Using UPET 0.3.1, the longitudinal speed of sound and mean nearest-neighbour distance were calculated at the PET-MAD-S 1.6 level for 7 crystals of space group C2/m that contain bromine, and the values are summarised in the following table.

| crystal | longitudinal speed of sound (km/s) | mean nearest-neighbour distance (Å) |
|---|---|---|
| Na3Li3Br2Cl4 | 4.334 | 2.6260 |
| Rb12IBr10Cl | 2.859 | 3.5416 |
| K5Br2Cl3 | 3.652 | 3.1721 |
| ZnH8Br2N4 | 3.686 | 1.3002 |
| NaLi5Br2Cl4 | 4.556 | 2.5315 |
| Ac4AsPH4Br2 | 3.518 | 2.7265 |
| Ta2Br | 4.083 | 2.6922 |

Values of the longitudinal speed of sound range from 2.859 km/s for Rb12IBr10Cl to 4.556 km/s for NaLi5Br2Cl4. Broadly speaking, the longitudinal speed of sound and the mean nearest-neighbour distance move in opposite directions: where the former is higher, the latter is usually smaller. This tendency is not without exceptions. Na3Li3Br2Cl4 has a higher longitudinal speed of sound than ZnH8Br2N4 (4.334 km/s against 3.686 km/s), yet its mean nearest-neighbour distance is larger (2.6260 Å against 1.3002 Å). With longitudinal speeds of sound of 3.652 km/s and 3.686 km/s, K5Br2Cl3 and ZnH8Br2N4 are nearly matched, but the mean nearest-neighbour distance of K5Br2Cl3 is 3.1721 Å and that of ZnH8Br2N4 is 1.3002 Å. Whether all of these crystals can be prepared is not something the present calculations can decide, and several exist only on paper.